Minimum direct gaps of crystals that contain zinc

The table lists the minimum direct gaps of 9 crystals that contain zinc, calculated with HSE06 in VASP. The calculations do not produce the mean atomic mass. It follows from the formula.

| crystal | structure | mean atomic mass (u) | minimum direct gap (eV) |
|---|---|---|---|
| Zn2Cd3Te3S2 | R3m | 91 | 0.803 |
| ZnTe | R3m | 96 | 2.169 |
| ZnSe | R3m | 72 | 2.384 |
| Zn2SnO4 | Cmmm | 45 | 2.591 |
| Mg2ZnCdSe4 | I-42m | 68 | 2.658 |
| MgZn3Cd2S6 | P31m | 53 | 2.940 |
| MgZnS2 | Pmc2_1 | 38 | 3.861 |
| Ta2ZnO6 | P4_2/mnm | 58 | 4.434 |
| Mg5ZnO6 | P-6m2 | 24 | 4.599 |

Crystals with a higher mean atomic mass mostly have a smaller minimum direct gap. Compare Ta2ZnO6 with Zn2SnO4: the mean atomic mass is 58 u for Ta2ZnO6 and 45 u for Zn2SnO4, while the minimum direct gap is 4.434 eV and 2.591 eV. So the crystal with the higher mean atomic mass here has the larger minimum direct gap.